Calculated mean nearest-neighbour distance and band gap of films with (11-20) faces that contain nitrogen

We calculated the mean nearest-neighbour distance and band gap of 10 films with (11-20) faces that contain nitrogen with PBEsol in GPAW 26.7.0 and give the results in the table.

```
crystal,crystal structure,film,mean nearest-neighbour distance (Å),band gap (eV)
B2PN(11-20),P3m1,8.6 Å,1.6271,0.73
ZnCdNCl(11-20),R3m,3.5 Å,2.0523,1.68
Ba2N(11-20),R-3m,9.9 Å,2.5307,0.00
Na3N(11-20),P6/mmm,8.9 Å,2.3662,0.00
NbAlN2(11-20),R-3m,7.2 Å,2.0171,0.00
ZnSiN2(11-20),R-3m,7.1 Å,1.9036,0.24
TiV2N3(11-20),–,"8 Å, Ti at the surface",2.0024,0.00
TaN(11-20),WC type,7.3 Å,2.1347,0.00
NbN(11-20),WC type,10.3 Å,2.1491,0.00
Ca2BrN(11-20),R-3m,3.7 Å,2.3849,1.11
```

There is no clear connection here between the mean nearest-neighbour distance and the band gap. The mean nearest-neighbour distance is largest for Ba2N(11-20) (2.5307 Å) and smallest for B2PN(11-20) (1.6271 Å). A similar mean nearest-neighbour distance does not mean a similar band gap: ZnCdNCl(11-20) and NbAlN2(11-20) have mean nearest-neighbour distances of 2.0523 Å and 2.0171 Å but band gaps of 1.68 eV and 0.00 eV.